### Films that contain silicon and their density of states near the Fermi level and net spin moment per atom

We calculate the density of states near the Fermi level and net spin moment per atom of 12 films that contain silicon with r2SCAN in VASP 6.6.1, and the following table reports the results. We take the crystal structures from relaxations carried out beforehand with PBEsol.

```
crystal	crystal structure	film	DOS within 0.2 eV of the Fermi level (states/eV per atom)	net moment per atom (μB)
Mn2Fe5Si7(110)	–	14 Å, Mn at the surface	0.2	0.4
VSi2(0001)	–	10 Å, V at the surface	0.4	0.3
CdCoIrSi(110)	P4mm	8.0 Å	0.4	0.2
Ti4Co5Si6(110)	–	9 Å, Ti at the surface	0.4	0.0
HfCoIrSi2(110)	Cmme	9.5 Å	0.4	0.1
CoNiSi2(110)	Pmm2	6.5 Å	0.5	0.1
MnFeSi4(110)	–	8 Å, Mn at the surface	0.5	0.7
Mn2RuSi(110)	F-43m	4.0 Å	0.5	2.0
MnSi(001)	P2_13	6.7 Å	0.5	1.1
ZrFe2Si2(100)	I4/mmm	3.8 Å	0.6	0.7
Fe2Si(11-20)	P-3m1	5.8 Å	0.7	1.4
LaMn2Si2(101)	I4/mmm	3.7 Å	0.8	1.5
```

For the net spin moment per atom, Mn2RuSi(110) marks the upper end of the table at 2.0 μB, and Ti4Co5Si6(110) marks the lower end at 0.0 μB. The table shows a general tendency for the density of states near the Fermi level to rise as the net spin moment per atom rises. Mn2Fe5Si7(110) and CoNiSi2(110) depart from the trend. With a net spin moment per atom of 0.4 μB, Mn2Fe5Si7(110) exceeds CoNiSi2(110) (0.1 μB), yet the density of states near the Fermi level of Mn2Fe5Si7(110), 0.2 states/eV per atom, is lower than that of CoNiSi2(110), 0.5 states/eV per atom. Another exception involves Mn2RuSi(110) and ZrFe2Si2(100). Although Mn2RuSi(110) has the larger net spin moment per atom of the two, 2.0 μB compared with 0.7 μB, its density of states near the Fermi level (0.5 states/eV per atom) is lower than that of ZrFe2Si2(100) (0.6 states/eV per atom).